**Computed surface energy and mean nearest-neighbour distance for films with (0001) faces that contain silver**

This table brings together 9 films with (0001) faces that contain silver and reports their surface energy and mean nearest-neighbour distance, which we compute with PBEsol in VASP.

```
crystal,crystal structure,film,surface energy (J/m²),mean nearest-neighbour distance (Å)
Ti3Ag(0001),P6_3/mmc,4.8 Å,1.860,2.7421
Ag3Au(0001),P6_3/mmc,7.1 Å,1.022,2.8619
Ag(0001),hcp,11.7 Å,1.006,2.8576
ZnAg3(0001),P6_3/mmc,6.9 Å,0.967,2.8047
AgAu2(0001),CdI2 type,14.1 Å,0.877,2.8624
CdAg3(0001),P6_3/mmc,4.8 Å,0.860,2.8705
Mg3Ag(0001),P6_3/mmc,9.7 Å,0.797,2.9288
Ag3Sn(0001),P6_3/mmc,7.1 Å,0.794,2.9310
In3Ag2(0001),P-3m1,5.8 Å,0.536,2.8623
```

The mean nearest-neighbour distance ranges from 2.7421 Å for Ti3Ag(0001) to 2.9310 Å for Ag3Sn(0001). The mean nearest-neighbour distance and the surface energy mostly move in opposite directions in this table. One exception involves Ag3Au(0001) and ZnAg3(0001). Although Ag3Au(0001) has the larger mean nearest-neighbour distance, with 2.8619 Å against 2.8047 Å, its surface energy of 1.022 J/m² is higher than that of ZnAg3(0001), 0.967 J/m².